Crystals that contain platinum and their calculated densities of states near the Fermi level

This table reports calculated densities of states near the Fermi level for 9 crystals that contain platinum. The calculations used LAK in VASP 6.6.1. Structural relaxation preceded the calculations and was carried out with r2SCAN. The mean atomic mass is not a result of the calculations but follows directly from the chemical formula.

```
crystal	structure	DOS within 0.2 eV of the Fermi level (states/eV per atom)	mean atomic mass (u)
PtRhW6	P4/mmm	0.8	175.13
PtSb	NiAs type	0.4	158.42
PtRu4	P-3m1	0.9	119.87
AlCuAgPt	Pmmm	0.3	98.37
HfPtP2Cl2	P2/m	0.2	84.40
CoPdPt2Si4	Pm	0.3	83.48
VPt2	Immm	0.6	147.03
AlCuPt	Imma	0.4	95.20
AuPt3	Cmmm	1.1	195.55
```

Across the table, density of states near the Fermi level and mean atomic mass tend to increase together: crystals with a higher density of states near the Fermi level mostly have a higher mean atomic mass. PtRu4 and PtSb depart from this tendency. PtRu4 has the higher density of states near the Fermi level (0.9 states/eV per atom against 0.4 states/eV per atom), yet its mean atomic mass (119.87 u) is lower than that of PtSb (158.42 u). AuPt3 has the highest density of states near the Fermi level in the table (1.1 states/eV per atom), and HfPtP2Cl2 the lowest density of states near the Fermi level (0.2 states/eV per atom).